**Elastic constant C11 and Debye temperature of crystals of space group R3: calculated values**

For 10 crystals of space group R3, the elastic constant C11 and Debye temperature were calculated with PET-OMAD-S, using UPET, and are listed below.

| crystal | C11 (GPa) | elastic Debye temperature (K) |
|---|---|---|
| ZrSi5C6 | 363.1 | 830 |
| Al3Ga3WO12 | 335.4 | 629 |
| Si13C | 185.8 | 620 |
| Li2NbVO6 | 193.8 | 537 |
| Ru4Si3Ge | 322.8 | 440 |
| Ru4Si3Sn | 321.0 | 428 |
| Ta3MoS6 | 201.0 | 405 |
| Ru4Si3Pb | 297.8 | 377 |
| Mg2SiGeSe6 | 111.2 | 292 |
| ScAlGaInSe6 | 111.1 | 246 |

- Ordering the crystals by elastic constant C11 shows that the Debye temperature is generally higher where the elastic constant C11 is higher.
- The tendency does not hold for Ru4Si3Sn compared with Si13C. Although the elastic constant C11 of Ru4Si3Sn is higher, at 321.0 GPa against 185.8 GPa, its Debye temperature of 428 K is lower than the 620 K of Si13C.
- The comparison of Ru4Si3Pb with Li2NbVO6 gives a further exception. Although the elastic constant C11 of Ru4Si3Pb is higher (297.8 GPa against 193.8 GPa), its Debye temperature is lower than that of Li2NbVO6 (377 K against 537 K).
- Splitting the table gives 3 crystals that contain ruthenium, with a mean elastic constant C11 of 313.9 GPa. The other crystals average 214.5 GPa.
- The series Ru4Si3Ge 322.8 GPa, Ru4Si3Sn 321.0 GPa, Ru4Si3Pb 297.8 GPa varies a single element down its group. Each step lowers the elastic constant C11.